### Table: density, mean nearest-neighbour distance and formation energy for crystals that contain zirconium

We look at 6 crystals that contain zirconium in this table. The columns hold the density, mean nearest-neighbour distance and formation energy. Every value was calculated with CP2K 2026.2 using LDA.

```
crystal     structure  density (g/cm³)  mean nearest-neighbour distance (Å)  formation energy (eV/atom)
ZrTiO4         P2_1/m              5.4                                 1.96                     -3.5729
ZrTiGe2O6        P4mm              5.1                                 1.96                     -2.4759
Zr2TiMoTe8       P2/m              7.1                                 2.77                     -0.6413
ZrO2         fluorite              6.5                                 2.18                     -3.8087
Zr2CO           Fd-3m              7.3                                 2.27                     -2.0533
MgZrO3           P4mm              4.0                                 2.01                     -3.0261
```

Which crystal has the highest density? It is Zr2CO, at 7.3 g/cm³. The lowest belongs to MgZrO3, at 4.0 g/cm³. The density and the mean nearest-neighbour distance tend to rise together in this table. A crystal with a higher density will most often have a larger mean nearest-neighbour distance. A few may break the pattern. The trend does not hold for every pair. Compare ZrTiO4 with MgZrO3. The density of ZrTiO4 is 5.4 g/cm³, that of MgZrO3 is 4.0 g/cm³. But the mean nearest-neighbour distance of ZrTiO4 is smaller, at 1.96 Å against 2.01 Å.

Volumes from LDA are mostly slightly too small. As a result, the densities are slightly too high.